For each of 14 antimony-doped crystals, the table gives the density of states near the Fermi level and substitution energy as calculated with r2SCAN in the unnamed plane-wave code.

| crystal | crystal structure | defect | DOS within 0.4 eV of the Fermi level (states/eV per atom) | substitution energy (eV) |
|---|---|---|---|---|
| TiMo3N4 | P-6m2 | Sb-doped, cell of 32 atoms | 0.393 | 4.95 |
| TaGe2 | P6_222 | Sb-doped, cell of 27 atoms | 0.301 | 0.99 |
| TiTaCN | R3m | Sb-doped, cell of 28 atoms | 0.307 | 6.42 |
| MoP | WC type | Sb-doped, cell of 36 atoms | 0.399 | 5.54 |
| GeSn2C | P-4m2 | Sb-doped, cell of 32 atoms | 0.145 | 0.54 |
| HfCo4Ge6 | I-42m | Sb-doped, cell of 33 atoms | 0.508 | 1.03 |
| FeSi | CsCl type | Sb-doped, cell of 32 atoms | 0.651 | 4.17 |
| PtSe | P4_2/mmc | Sb-doped, cell of 32 atoms | 0.377 | 1.23 |
| Li7Pb2 | Cmmm | Sb-doped, cell of 36 atoms | 0.210 | -1.18 |
| Si2GeSnC2 | P3m1 | Sb-doped, cell of 54 atoms | 0.111 | 1.66 |
| CoSn2 | I4/mcm | Sb-doped, cell of 24 atoms | 0.490 | 0.19 |
| Mg4P2Se | P4/mmm | Sb-doped, cell of 28 atoms | 0.447 | 3.21 |
| HfN | rock salt | Sb-doped, cell of 54 atoms | 0.283 | 7.70 |
| Zr2TaNb5N5 | Pmm2 | Sb-doped, cell of 26 atoms | 0.460 | 4.31 |

The data show no systematic dependence of density of states near the Fermi level on substitution energy. The defects are neutral. Their energies refer to atoms exchanged with the pure elements.